For 9 crystals of two elements, volume per atom and density were calculated with PBE in the unnamed code. The table sums up what came out. The average atomic mass needs no calculation of this kind, since the formula fixes it.

```
crystal  structure  volume per atom (Å³)  density (g/cm³)  mean atomic mass (u)
Ir3Mo     P6_3/mmc                14.646           19.064                 168.2
CoPt        P4/nmm                13.463           15.666                 127.0
Ru3Mo        Fm-3m                14.700           11.272                  99.8
MoN       P6_3/mmc                10.088            9.050                  55.0
Ni7Sn4       P-6m2                14.891            8.979                  80.5
PdSi          Pnma                15.048            7.421                  67.3
MoP        WC type                14.531            7.252                  63.5
ZrCu          R-3m                18.476            6.955                  77.4
GeSn        P2_1/m                30.045            5.287                  95.7
```

The largest volume per atom in the table belongs to GeSn, at 30.045 Å³, and the smallest to MoN, at 10.088 Å³. In most cases a higher density goes along with a smaller volume per atom.

The trend breaks for Ir3Mo and MoN. With 19.064 g/cm³ against 9.050 g/cm³, the density of Ir3Mo is higher, while its volume per atom of 14.646 Å³ is larger than the 10.088 Å³ of MoN. Why is Ir3Mo denser than MoN despite its larger volume per atom? Its atoms weigh more on average, 168.2 u compared with 55.0 u, and that outweighs the extra volume. Taking the 4 crystals that contain molybdenum as one group, their mean volume per atom is 13.491 Å³, while the rest of the table averages 18.385 Å³.